The table lists effective hole mass, volume per atom and minimum direct gap for 9 crystals of three elements, calculated with r2SCAN in VASP.

```
crystal   structure  hole mass (mₑ)  volume per atom (Å³)  minimum direct gap (eV)
Al5BAs6        P3m1             0.2                  21.4                     0.46
Sr2HfSe4     I4/mmm             0.7                  29.4                     0.91
ZrPbN2       P4/nmm             0.3                  16.4                     0.99
CdCS3          R-3c             0.9                  20.2                     1.67
MgHgS2        I-42d             0.6                  24.2                     1.70
Y3AlN4           Pm             0.8                  15.7                     2.21
TiSiO4        P-3m1             1.2                  20.2                     3.73
La4Y2O9        C2/m             2.0                  15.4                     4.37
MgB2H8       P4_2nm             1.9                   8.5                     5.82
```

The minimum direct gap ranges from 0.46 eV for Al5BAs6 up to 5.82 eV for MgB2H8. Crystals with a larger effective hole mass mostly have a larger minimum direct gap as well. Sr2HfSe4 and ZrPbN2 go against this. The effective hole mass is 0.7 mₑ for Sr2HfSe4 and 0.3 mₑ for ZrPbN2, while the minimum direct gap is 0.91 eV for Sr2HfSe4 and 0.99 eV for ZrPbN2, so Sr2HfSe4 has the smaller minimum direct gap despite its larger effective hole mass.